Comparing minimum direct gap and mean nearest-neighbour distance in crystals that contain bismuth

The table below collects the minimum direct gap and mean nearest-neighbour distance for 7 crystals that contain bismuth, computed with PBE+D3(BJ) in GPAW.

| crystal | structure | minimum direct gap (eV) | mean nearest-neighbour distance (Å) |
|---|---|---|---|
| Bi6Te4Se3S2 | Cm | 0.159 | 2.94 |
| YBiTeO2 | I4mm | 1.565 | 2.49 |
| AuBiBr4 | Cmmm | 0.566 | 2.82 |
| BiTeI | P6_3mc | 1.189 | 3.12 |
| BiSe2 | C2/m | 0.679 | 2.65 |
| BiClO | P4/nmm | 2.968 | 2.57 |
| LuBiO3 | P3m1 | 1.990 | 2.30 |

Of all the crystals here, BiTeI gives the largest mean nearest-neighbour distance, 3.12 Å, and LuBiO3 the smallest mean nearest-neighbour distance, 2.30 Å. On the whole, mean nearest-neighbour distance and minimum direct gap pull in opposite directions, in the sense that crystals whose mean nearest-neighbour distance is larger mostly have a smaller minimum direct gap. One exception is BiTeI against AuBiBr4: BiTeI has the larger mean nearest-neighbour distance (3.12 Å against 2.82 Å), yet its minimum direct gap is larger, 1.189 eV against 0.566 eV.